Lattice parameter a, formation energy and band gap for a set of crystals of space group I4/mcm that contain tellurium

The values of lattice parameter a, formation energy and band gap below were calculated, not measured. They cover 9 crystals of space group I4/mcm that contain tellurium and were obtained with r2SCAN in GPAW. The formula of each crystal fixes its mean atomic mass. The calculations play no part in it.

```
crystal  mean atomic mass (u)   a (Å)  formation energy (eV/atom)  band gap (eV)
GaCuTe2                 97.12  7.7480                       0.116           0.00
GaAgTe2                108.20  8.0214                      -0.132           0.00
LiGaTe2                 82.97  8.0268                      -0.627           0.34
AlGaTe2                 87.98  8.2687                      -0.345           0.57
GaHgTe2                131.38  8.2709                      -0.169           0.00
NaInTe2                 98.25  8.3647                      -0.744           1.02
InTlTe2                143.60  8.6296                      -0.485           0.87
AlTlTe2                121.64  8.6316                      -0.561           0.91
RbInTe2                113.87  8.9418                      -0.905           1.48
```

On the whole, the lattice parameter a follows the band gap upward. LiGaTe2 and GaHgTe2 go against the tendency. The band gap is larger for LiGaTe2, at 0.34 eV against 0.00 eV. Its lattice parameter a is still smaller, at 8.0268 Å against 8.2709 Å. For the 5 crystals that contain gallium, the mean lattice parameter a is 8.0672 Å. For the rest it is 8.6419 Å.